This section reports calculated values of the maximum atomic spin moment and gap between filled and empty levels for 8 point defects in crystals that contain oxygen. All calculations were carried out in SIESTA at the AM05 level. The geometries were not optimized with the present method. They had been relaxed with HSE06 in advance.

<table>
<tr><th>crystal</th><th>crystal structure</th><th>defect</th><th>max. spin moment of an atom (μB)</th><th>gap between filled and empty levels (eV)</th></tr>
<tr><td>BiVO4</td><td>I4_1/amd</td><td>P-doped, cell of 36 atoms</td><td>0.75</td><td>0.720</td></tr>
<tr><td>Y2O3</td><td>Ia-3</td><td>H-doped, cell of 40 atoms</td><td>0.23</td><td>0.628</td></tr>
<tr><td>Lu2Si2O7</td><td>P4_12_12</td><td>Si vacancy, cell of 43 atoms</td><td>0.81</td><td>0.569</td></tr>
<tr><td>Li3PO4</td><td>Pmn2_1</td><td>Br-doped, cell of 32 atoms</td><td>0.45</td><td>0.514</td></tr>
<tr><td>In2O3</td><td>R-3c</td><td>Cu-doped, cell of 30 atoms</td><td>0.82</td><td>0.471</td></tr>
<tr><td>Si2N2O</td><td>Cmc2_1</td><td>far pair of Nb dopants, cell of 40 atoms</td><td>0.74</td><td>0.182</td></tr>
<tr><td>YTaO4</td><td>C2/c</td><td>25% Mo</td><td>0.71</td><td>0.105</td></tr>
<tr><td>Ca2SnO4</td><td>Pbam</td><td>P-doped, cell of 28 atoms</td><td>0.67</td><td>0.054</td></tr>
</table>

The gap between filled and empty levels ranges from 0.054 eV for P-doped Ca2SnO4 to 0.720 eV for P-doped BiVO4. Within this set, the maximum atomic spin moment shows no evident dependence on the gap between filled and empty levels.